For 13 crystals of three elements, the density and mean nearest-neighbour distance were calculated with PBEsol using VASP 6.6.1, and the results are collected below.

| crystal | structure | density (g/cm³) | mean nearest-neighbour distance (Å) |
|---|---|---|---|
| Na5Li3Te4 | P-43m | 3.133 | 3.0053 |
| HgPbS2 | R-3m | 8.565 | 2.8026 |
| HfZnCd | Imma | 10.954 | 2.7996 |
| Zr8Si7Ge | C2/m | 5.814 | 2.7049 |
| K7NaO4 | P-43m | 2.436 | 2.6921 |
| ScVCu2 | P4/mmm | 6.350 | 2.6111 |
| Ga2SbAs | C2/m | 5.402 | 2.5028 |
| Ni2BiBr | P-4m2 | 8.051 | 2.4343 |
| Al2B3P5 | R3m | 2.695 | 2.0416 |
| ScHf3B8 | P6/mmm | 9.475 | 2.0354 |
| MgHgO2 | Pmn2_1 | 7.482 | 2.0315 |
| AlBiO3 | R-3 | 6.676 | 1.9401 |
| NbV3O8 | C2/m | 5.065 | 1.9371 |

Looking at the density, K7NaO4 is at the low end of the table with 2.436 g/cm³ and HfZnCd at the high end with 10.954 g/cm³. The mean nearest-neighbour distance does not follow the density in any clear way here.